Using LAMMPS at the EAM level, we calculated the mean nearest-neighbour distance and surface energy of 12 films with (100) faces that contain copper. The table summarizes the results.

\begin{tabular}{lrrrr}
\hline
crystal & crystal structure & film & mean nearest-neighbour distance (Å) & surface energy (J/m²) \\
\hline
Al2CuAg(100) & Imm2 & 8.7 Å & 2.683 & 1.282 \\
Al4CuPt(100) & I422 & 12.3 Å & 2.597 & 1.252 \\
AlCu(100) & C2/m & 8.6 Å & 2.561 & 1.216 \\
Al5Cu(100) & Cmmm & 3.9 Å & 2.553 & 1.053 \\
Al3Cu4(100) & C2/m & 4.2 Å & 2.539 & 1.449 \\
Co2Cu4Ag(100) & C2/m & 15.8 Å & 2.516 & 1.805 \\
Al2Cu(100) & I4/mcm & 12.0 Å & 2.512 & 1.306 \\
CoNiCu(100) & C2/m & 6.1 Å & 2.510 & 1.915 \\
Ni2Cu5(100) & C2/m & 4.1 Å & 2.501 & 2.499 \\
Co2NiCu(100) & I4/mmm & 6.9 Å & 2.492 & 1.885 \\
Ni2Cu3(100) & C2/m & 10.8 Å & 2.487 & 2.805 \\
NiCu(100) & C2/m & 9.9 Å & 2.484 & 1.864 \\
\hline
\end{tabular}

In most cases, the mean nearest-neighbour distance is smaller where the surface energy is higher. Al2CuAg(100) departs from this trend: its surface energy of 1.282 J/m² exceeds the 1.053 J/m² of Al5Cu(100), yet its mean nearest-neighbour distance of 2.683 Å is larger than the 2.553 Å of Al5Cu(100). A further exception is Ni2Cu5(100): its surface energy is higher than that of NiCu(100) (2.499 J/m² against 1.864 J/m²), yet its mean nearest-neighbour distance is larger (2.501 Å against 2.484 Å).